The table below lists distance to the site's neighbours and change in volume per atom for 9 point defects in crystals that contain tungsten. All values were calculated with PBE in SIESTA 5.4.2.

```
crystal   crystal structure                                         defect  mean distance to neighbours (Å)  change in volume (%)
WSi2                 I4/mmm  25% Sn, +2% biaxial strain in the (001) plane                            2.757                 7.488
VWN2                   Pmm2                                         25% Sn                            2.310                 4.097
WSiC2                  P3m1                                        6.25% P                            2.265                 2.819
Ti3WO8                 Cmmm                     Ta-doped, cell of 24 atoms                            2.009                 1.646
ZnCdW2O8                 P2                                        6.25% F                            2.302                 1.138
HfWO5                    Pm   20% N, +2% biaxial strain in the (100) plane                            2.006                 0.863
WO3                  P4/ncc                                          25% V                            1.817                -0.224
TiWO5                Pmn2_1                                          10% N                            1.886                -0.293
W2Si3C5                P3m1                                          20% N                            2.046                -2.183
```

Crystals with a larger change in volume per atom mostly have a larger distance to the site's neighbours as well. It is a tendency, not a strict rule. Compare HfWO5 with 20% N with W2Si3C5 with 20% N. HfWO5 with 20% N has the larger change in volume per atom of the two, 0.863 % against -2.183 %. Its distance to the site's neighbours is still smaller, 2.006 Å against 2.046 Å.